The table lists defect formation energy and density of states near the Fermi level for 14 point defects in crystals that contain zirconium, all calculated with PBEsol in VASP.

| crystal | crystal structure | defect | defect formation energy (eV) | DOS within 0.4 eV of the Fermi level (states/eV per atom) |
|---|---|---|---|---|
| Zr4C3N | Pm-3m | C vacancy, cell of 31 atoms | 1.21 | 0.234 |
| ZrPtSi2 | Pmc2_1 | Zr vacancy, cell of 31 atoms | 2.39 | 0.448 |
| ZrTi3Si8 | C222 | Ti vacancy (14-fold site), cell of 35 atoms | 4.26 | 0.410 |
| Zr3Ta3Al2C4 | P-3m1 | Al vacancy, cell of 35 atoms | 3.52 | 0.431 |
| ZrTiN2 | P-6m2 | O interstitial, cell of 37 atoms | 0.14 | 0.284 |
| ZrRu | CsCl type | Zr-on-Ru antisite, cell of 32 atoms | 0.99 | 0.496 |
| ZrHfTi2N4 | Pmmm | Hf vacancy, cell of 31 atoms | 4.19 | 0.387 |
| ZrC | rock salt | N interstitial, cell of 33 atoms | 2.85 | 0.235 |
| Zr4Al2CN | P-3m1 | Zr vacancy (next to 3 C), cell of 31 atoms | 5.89 | 0.517 |
| ZrHf3 | Pmm2 | Hf-on-Zr antisite, cell of 32 atoms | 0.00 | 0.933 |
| ZrTiSi2 | Pmc2_1 | Zr vacancy, cell of 31 atoms | 3.79 | 0.465 |
| ZrZnNi4 | F-43m | Ni-on-Zr antisite, cell of 24 atoms | 3.31 | 0.884 |
| ZrSi | Pnma | Si interstitial, cell of 33 atoms | 4.01 | 0.356 |
| Zr4Hf4C3N5 | Cm | Zr vacancy (site 2 of 4), cell of 31 atoms | 4.93 | 0.208 |

Of the crystals in the table, the Zr vacancy in Zr4Al2CN has the highest defect formation energy, 5.89 eV, and the Hf-on-Zr antisite in ZrHf3 the lowest defect formation energy, 0.00 eV. No clear link between the defect formation energy and the density of states near the Fermi level can be seen here. All defects here are neutral. Their energies refer to atoms exchanged with the pure elements.